## Crystals of space group R3m compared by band gap and volume per atom

We calculated the band gap and volume per atom of 10 crystals of space group R3m with WC, running the calculations in GPAW 26.7.0. The table gathers the results. Note the difference in origin: the mean atomic mass follows from the formula, not from the calculations. Keep in mind that WC tends to give band gaps that are smaller than measured values.

```
crystal  band gap (eV)  volume per atom (Å³)  mean atomic mass (u)
MgZnO2             1.6                11.841                    30
AgGaS2             0.6                18.738                    60
ZnBeSe2            2.2                19.639                    58
NaCSN              3.7                19.746                    20
Al2AsP             1.3                21.675                    40
GaInP2             0.6                22.896                    62
Si3Pb              0.0                24.282                    73
ZnCdSe2            0.6                25.100                    84
GaInAs2            0.0                25.538                    84
GaInSb2            0.0                31.396                   107
```

Of all the crystals listed, GaInSb2 has the largest volume per atom and MgZnO2 the smallest volume per atom, with 31.396 Å³ and 11.841 Å³. There is a tendency here, though not a strict law. A higher mean atomic mass generally goes with a larger volume per atom. The trend breaks for AgGaS2 and NaCSN: AgGaS2 has a higher mean atomic mass (60 u, against 20 u for NaCSN), but the volume per atom of AgGaS2 is smaller, at 18.738 Å³ against 19.746 Å³. In GaInP2 22.896 Å³, GaInAs2 25.538 Å³, GaInSb2 31.396 Å³, a single element is replaced by the next one down its group each time, and the volume per atom goes up with each replacement. The 3 crystals that contain indium have a mean volume per atom of 26.610 Å³. For the others the mean is 20.146 Å³.